The minimum direct gaps below were calculated for 16 crystals of space group C222 with mBJ, using VASP. Structural relaxation used a different method, r2SCAN. The column of mean atomic mass follows directly from each formula.

```
crystal      minimum direct gap (eV)  mean atomic mass (u)
GeC2O6                          6.35                    21
ZrSi2O6                         6.44                    27
Ti2GeO6                         4.65                    29
Si2SnO6                         5.79                    30
HfSi2O6                         7.92                    37
ZrGe2O6                         6.55                    37
Ge2SnO6                         4.90                    40
ZrHfTi2O8                       3.17                    41
Zr2HfSiO8                       4.21                    43
Zr2HfTiO8                       3.95                    45
Zr2HfGeO8                       4.68                    47
Zr3HfO8                         5.03                    48
Zr2HfSnO8                       5.16                    51
HfSn3O8                         4.43                    55
Zr3HfSe8                        0.37                    90
AlGa2In3Sb6                     0.60                   103
```

As minimum direct gap rises, mean atomic mass mostly falls. Compare Zr2HfSnO8 with ZrHfTi2O8. With 5.16 eV, Zr2HfSnO8 has the larger minimum direct gap (against 3.17 eV), yet its mean atomic mass of 51 u is higher than the 41 u of ZrHfTi2O8.